The table below lists the ionisation energy, minimum direct gap and electron affinity of 10 films with (11-20) faces that contain nitrogen, calculated with WC in GPAW. The crystal structures were relaxed with PBEsol before these calculations.

| crystal | crystal structure | film | ionisation energy (eV) | minimum direct gap (eV) | electron affinity (eV) |
|---|---|---|---|---|---|
| GaAlN2(11-20) | R3m | 9.4 Å | 5.76 | 2.2 | 3.6 |
| AlGaPN(11-20) | P3m1 | 5.3 Å | 5.39 | 1.2 | 4.4 |
| AlBN2(11-20) | P3m1 | 5.7 Å | 5.12 | 2.4 | 2.7 |
| Ga4AsPN2(11-20) | – | 7 Å, P at the surface | 5.09 | 0.7 | 4.4 |
| AlBPN(11-20) | R3m | 9.5 Å | 5.06 | 1.2 | 4.1 |
| Ga2AsN(11-20) | – | 7 Å, As at the surface | 4.93 | 0.7 | 4.3 |
| In2AsN(11-20) | R3m | 7.7 Å | 4.74 | 0.5 | 4.4 |
| Ga4SbAsN2(11-20) | – | 7 Å, Sb at the surface | 4.64 | 0.6 | 4.1 |
| In3SbPN(11-20) | P3m1 | 8.1 Å | 4.53 | 0.3 | 4.3 |
| ScAlN2(11-20) | P3m1 | 6.7 Å | 4.42 | 2.3 | 2.1 |

The electron affinity mostly falls as the minimum direct gap rises. AlGaPN(11-20) does not fit this tendency. Its minimum direct gap is larger than that of Ga4SbAsN2(11-20) (1.2 eV against 0.6 eV), yet its electron affinity is larger (4.4 eV against 4.1 eV). The largest minimum direct gap belongs to AlBN2(11-20), and the smallest to In3SbPN(11-20).